Crystals that contain aluminium: elastic constant C13, elastic constant C11 and density

For each of 7 crystals that contain aluminium, the table shows the elastic constant C13, elastic constant C11 and density. These are calculated values (PET-OMAD-S, UPET 0.3.1).

| crystal | C13 (GPa) | C11 (GPa) | density (g/cm³) |
|---|---|---|---|
| Al2GaSb3 (P3m1) | 23.40 | 90.8 | 4.677 |
| AlGa2In3As6 (P31m) | 31.23 | 99.6 | 5.214 |
| Al2Pt4P3I3 (P3m1) | 50.62 | 128.5 | 8.786 |
| Al2Ga4As3P3 (P3m1) | 31.86 | 129.2 | 4.194 |
| TiTa2Al (P4/mmm) | 117.52 | 142.5 | 10.813 |
| Al4AsPN2 (P-42m) | 80.17 | 189.6 | 3.295 |
| AlRu (NiAs type) | 139.78 | 232.3 | 7.726 |

By elastic constant C11, AlRu comes out on top with 232.3 GPa and Al2GaSb3 at the bottom with 90.8 GPa. Crystals with a higher elastic constant C11 tend to have a higher elastic constant C13 as well. The tendency does not hold for Al2Ga4As3P3 and Al2Pt4P3I3. With 129.2 GPa, Al2Ga4As3P3 has a higher elastic constant C11 than Al2Pt4P3I3 (128.5 GPa), while its elastic constant C13, 31.86 GPa, is lower than that of Al2Pt4P3I3 (50.62 GPa). The 3 crystals that contain gallium have a mean elastic constant C11 of 106.5 GPa, the rest one of 173.2 GPa.

Keep in mind that some of these crystals have only been described on paper. The calculations do not tell us whether all of them can be made.